Band gap, density and volume per atom in a set of crystals of space group Pm that contain tin

We calculated the band gap, density and volume per atom of 13 crystals of space group Pm that contain tin with PBE, using Quantum ESPRESSO 7.5. The results are summarized in the table. The column for mean atomic mass needs no calculation, since the formula determines it. These results say nothing about whether each crystal can actually be made. Some are known only from calculations.

```
crystal	band gap (eV)	density (g/cm³)	mean atomic mass (u)	volume per atom (Å³)
SiGe2Sn	0.0	4.7	73.01	25.727
Si16Ge2SnPb	0.0	3.4	46.03	22.251
NiAg5Sn2	0.0	9.6	104.43	18.109
GeSn3C2	0.0	6.1	75.46	20.380
Cd3Pt3SnSb	0.0	11.3	145.37	21.334
CdSnPbS3	0.2	5.8	89.08	25.351
GeSn2N4	0.3	5.6	52.30	15.402
Zn2CdSnO4	0.3	6.1	53.23	14.478
Cd3Sn2PbS6	0.5	5.7	81.18	23.518
SiGeSn2C2N8	0.9	4.9	33.87	11.407
SiGeSn2O8	1.2	6.0	38.84	10.679
TiSiSn2O8	1.5	5.6	36.78	10.945
TiSnPb2O6	1.9	8.2	67.70	13.766
```

In most cases, a crystal whose volume per atom is larger has a smaller band gap. One exception is Cd3Sn2PbS6. Its volume per atom of 23.518 Å³ is larger than the 18.109 Å³ of NiAg5Sn2, but its band gap, 0.5 eV, is larger than that of NiAg5Sn2, 0.0 eV.